Calculated mean nearest-neighbour distance, c-axis phonon-limited resistivity at 300 K and bulk modulus of crystals that contain lithium

For 7 crystals that contain lithium, the mean nearest-neighbour distance, c-axis phonon-limited resistivity at 300 K and bulk modulus were calculated with PBEsol in the unnamed plane-wave code and are given in the table. Unlike the other columns, the mean atomic mass is not calculated but taken from the formula.

| crystal | mean nearest-neighbour distance (Å) | c-axis phonon-limited resistivity at 300 K (μΩ cm) | bulk modulus (GPa) | mean atomic mass (u) |
|---|---|---|---|---|
| Li5Zr2 (R-3m) | 2.71 | 75 | 26.4 | 31.02 |
| BaLi5 (P6/mmm) | 3.14 | 30 | 12.4 | 28.67 |
| Li2YB2C (I4/mmm) | 1.93 | 64 | 82.1 | 22.74 |
| LiAgGe (P6_3/mmc) | 2.67 | 18 | 68.6 | 62.48 |
| LiAuGe (P6_3/mmc) | 2.66 | 18 | 78.7 | 92.18 |
| LiZnGe (P6_3mc) | 2.58 | 16 | 58.0 | 48.32 |
| LiAlSi (P4/nmm) | 2.58 | 261 | 46.2 | 20.67 |

LiAlSi has the highest c-axis phonon-limited resistivity at 300 K in the set, 261 μΩ cm, while LiZnGe has the lowest c-axis phonon-limited resistivity at 300 K, 16 μΩ cm. In general, the mean atomic mass is lower where the c-axis phonon-limited resistivity at 300 K is higher. An exception appears when LiAuGe is compared with LiZnGe. With a c-axis phonon-limited resistivity at 300 K of 18 μΩ cm against 16 μΩ cm, LiAuGe has the higher c-axis phonon-limited resistivity at 300 K, while its mean atomic mass (92.18 u) is higher than that of LiZnGe (48.32 u). Averaged over the 3 crystals that contain germanium, the c-axis phonon-limited resistivity at 300 K is 17 μΩ cm. The remaining crystals average 108 μΩ cm.